**Computed transverse speed of sound, maximum zone-centre phonon frequency without LO shift, shear modulus and bulk modulus: crystals that contain barium**

Using UPET 0.3.1 with PET-MAD-S 1.6, we computed transverse speed of sound, maximum zone-centre phonon frequency without LO shift, shear modulus and bulk modulus for 11 crystals that contain barium. The values follow.

```
crystal	transverse speed of sound (km/s)	max. phonon at Γ, no LO shift (cm⁻¹)	shear modulus (GPa)	bulk modulus (GPa)
Ba3Al2In2 (Immm)	1.86	301.9	16	27
BaSO4 (Cmcm)	2.05	1106.2	16	48
BaPtSn (P2_13)	1.43	203.3	17	59
Ba4CdHgSn2 (R-3m)	1.68	98.5	17	29
BaLiBi (P-6m2)	1.83	317.6	19	24
BaAsH (R3m)	2.07	2029.3	20	33
Ba3Al2Pb2 (Immm)	1.88	352.8	20	30
BaCd2TeC (P3m1)	2.02	429.9	26	51
BaSrH4 (P4/mmm)	2.89	1019.0	28	31
BaSrCu2S2F2 (P4mm)	2.42	312.4	31	68
Ba2SrSO6 (Fm-3m)	3.42	756.5	70	125
```

With 2029.3 cm⁻¹, BaAsH tops the table in maximum zone-centre phonon frequency without LO shift. At the bottom is Ba4CdHgSn2, with 98.5 cm⁻¹. Broadly, a crystal with a higher transverse speed of sound also has a higher maximum zone-centre phonon frequency without LO shift. One case against the tendency is BaSrCu2S2F2 versus BaCd2TeC: transverse speed of sound 2.42 km/s against 2.02 km/s, but maximum zone-centre phonon frequency without LO shift 312.4 cm⁻¹ against 429.9 cm⁻¹, so the maximum zone-centre phonon frequency without LO shift of BaSrCu2S2F2 is lower. The transverse speed of sound of BaSO4 (2.05 km/s) is close to that of BaAsH (2.07 km/s), while the maximum zone-centre phonon frequencies without LO shift differ clearly (1106.2 cm⁻¹ and 2029.3 cm⁻¹).

Such calculations do not establish that each crystal can be made, and some of them exist only on paper.